# Volume per atom, effective electron mass and Young's modulus for a set of crystals that contain gallium

The table below lists volume per atom, effective electron mass and Young's modulus for 6 crystals that contain gallium. All values were calculated with PBEsol in the unnamed plane-wave code.

| crystal | structure | volume per atom (Å³) | electron mass (mₑ) | Young's modulus (GPa) |
|---|---|---|---|---|
| Ta3NbGa4O16 | I-42m | 12.176 | 0.561 | 144.7 |
| Ga3As2PO12 | C2 | 13.543 | 0.486 | 55.8 |
| ScGaO3 | C2/m | 11.718 | 0.432 | 171.2 |
| Al3GaInBP6 | Cm | 19.460 | 0.267 | 120.5 |
| SrCa2Ga3Ge3H3 | R3 | 17.501 | 0.260 | 101.6 |
| Al2Ga2SbAs2P | Cm | 23.547 | 0.091 | 98.3 |

As a general tendency, the volume per atom is smaller in crystals whose effective electron mass is larger. An exception appears for Ta3NbGa4O16 and ScGaO3, where Ta3NbGa4O16 has the larger effective electron mass (0.561 mₑ against 0.432 mₑ) but a larger volume per atom (12.176 Å³ against 11.718 Å³). The 3 crystals that contain oxygen have a mean volume per atom of 12.479 Å³, compared with 20.169 Å³ for the rest. Among these crystals, Al2Ga2SbAs2P has the largest volume per atom (23.547 Å³) and ScGaO3 the smallest (11.718 Å³).